# Calculated ionisation energy, electron affinity and band gap of films with (110) faces

In this round I calculated ionisation energy, electron affinity and band gap for 11 films with (110) faces using VASP 6.6.1 with PBE+D4, and I list the values here. The crystal structures used here had already been relaxed with PBEsol before I ran these calculations.

<table>
<tr><th>crystal</th><th>crystal structure</th><th>film</th><th>ionisation energy (eV)</th><th>electron affinity (eV)</th><th>band gap (eV)</th></tr>
<tr><td>In2PN(110)</td><td>–</td><td>8 Å, N at the surface</td><td>4.787</td><td>4.57</td><td>0.21</td></tr>
<tr><td>Ga5In2N7(110)</td><td>–</td><td>11 Å, In at the surface</td><td>4.653</td><td>4.42</td><td>0.23</td></tr>
<tr><td>In2SbP(110)</td><td>–</td><td>8 Å, Sb at the surface</td><td>4.212</td><td>3.71</td><td>0.51</td></tr>
<tr><td>In2O3(110)</td><td>C2/m</td><td>12.7 Å</td><td>5.948</td><td>4.96</td><td>0.99</td></tr>
<tr><td>MgZnO2(110)</td><td>P4/mmm</td><td>4.2 Å</td><td>4.527</td><td>3.28</td><td>1.25</td></tr>
<tr><td>AlN(110)</td><td>rock salt</td><td>22.9 Å</td><td>4.531</td><td>3.26</td><td>1.27</td></tr>
<tr><td>Al2Ga5N7(110)</td><td>–</td><td>11 Å, Al at the surface</td><td>5.423</td><td>3.76</td><td>1.66</td></tr>
<tr><td>RbI(110)</td><td>CsCl type</td><td>18.5 Å</td><td>4.937</td><td>1.67</td><td>3.27</td></tr>
<tr><td>RbBr(110)</td><td>CsCl type</td><td>14.4 Å</td><td>5.019</td><td>1.43</td><td>3.59</td></tr>
<tr><td>Rb2IBr(110)</td><td>P4/mmm</td><td>17.7 Å</td><td>5.701</td><td>1.63</td><td>4.07</td></tr>
<tr><td>CaSO4(110)</td><td>F-43m</td><td>6.0 Å</td><td>7.444</td><td>2.31</td><td>5.13</td></tr>
</table>

Broadly, a crystal with a larger band gap has a smaller electron affinity in these results. I note an exception in In2O3(110) compared with Ga5In2N7(110): its band gap is larger (0.99 eV versus 0.23 eV), while its electron affinity is larger (4.96 eV versus 4.42 eV).